The table lists the maximum gap near the Fermi level and defect formation energy of 8 point defects in crystals that contain aluminium, calculated with PBE in VASP.

```
crystal	crystal structure	defect	max. gap near the Fermi level (eV)	defect formation energy (eV)
AlCo2O4	Imma	O vacancy (next to 2 Al and 2 Co), cell of 27 atoms	0.25	4.66
GaAlAs2	Cm	Al vacancy (site 3 of 3), cell of 23 atoms	0.40	3.60
Al5GaInAs7	Cm	As vacancy (site 3 of 7), cell of 27 atoms	0.47	2.83
AlInAs2	R3m	As vacancy (next to 1 Al and 3 In), cell of 27 atoms	0.94	2.26
Al2GaInN4	P222_1	Ga-on-Al antisite (site 2 of 2), cell of 32 atoms	1.73	1.87
GaAlN2	Cm	Al-on-Ga antisite (site 1 of 3), cell of 48 atoms	2.80	-1.89
Al4PN3	Pm	N-on-P antisite, +1.5% biaxial strain in the (001) plane, cell of 32 atoms	1.24	-2.48
AlGaO3	Cm	Al-on-Ga antisite (6-fold site), cell of 30 atoms	3.06	-3.01
```

- The Al-on-Ga antisite in AlGaO3 has the largest maximum gap near the Fermi level in the table, at 3.06 eV, and the O vacancy in AlCo2O4 the smallest, at 0.25 eV.
- The maximum gap near the Fermi level broadly decreases as the defect formation energy increases across the table.
- The Ga-on-Al antisite in Al2GaInN4 is an exception: its defect formation energy is higher than that of the N-on-P antisite in Al4PN3 (1.87 eV against -2.48 eV), yet its maximum gap near the Fermi level is larger (1.73 eV against 1.24 eV).
- Splitting the table into the 3 crystals that contain arsenic and the rest gives a mean maximum gap near the Fermi level of 0.60 eV for the first group and 1.82 eV for the second.

Each defect is neutral, and its energy counts atoms as exchanged with the pure elements.